The table lists 10 point defects in crystals that contain phosphorus with their maximum gap near the Fermi level and defect formation energy, all calculated with PBE in CP2K 2026.2.

```
crystal      crystal structure                                            defect  max. gap near the Fermi level (eV)  defect formation energy (eV)
Al2GaP3                   Imm2                  H interstitial, cell of 31 atoms                               1.279                          1.88
AlGa3P4                   Pmm2  P-on-Ga antisite (site 2 of 2), cell of 32 atoms                               0.685                          2.75
Al5Ga2As5P2                R3m  As-on-P antisite (site 1 of 2), cell of 42 atoms                               1.133                          0.30
Al3GaSb2P2               P-4m2               Al-on-Ga antisite, cell of 32 atoms                               0.872                         -0.06
AlGaInP3                  P3m1               Ga-on-Al antisite, cell of 24 atoms                               0.886                          0.44
MgSnP2                   I-42d               Mg-on-Sn antisite, cell of 32 atoms                               1.223                          1.22
AlInAsP                    R3m                P-on-In antisite, cell of 28 atoms                               0.425                          1.41
GaP                       R-3m                 Ga interstitial, cell of 29 atoms                               0.615                          2.77
Al5As3P2                   R3m        Al vacancy (site 3 of 5), cell of 69 atoms                               1.263                          4.88
Al3As2P                   P3m1  P-on-As antisite (site 1 of 2), cell of 54 atoms                               1.519                         -0.36
```

In this table the maximum gap near the Fermi level and the defect formation energy show no clear relation. With a maximum gap near the Fermi level of 1.279 eV for the H interstitial in Al2GaP3 and 1.263 eV for the Al vacancy in Al5As3P2, the two are close in maximum gap near the Fermi level. Their defect formation energies, 1.88 eV and 4.88 eV, are not.

Each defect is neutral, and its energy assumes that atoms are exchanged with the pure elements.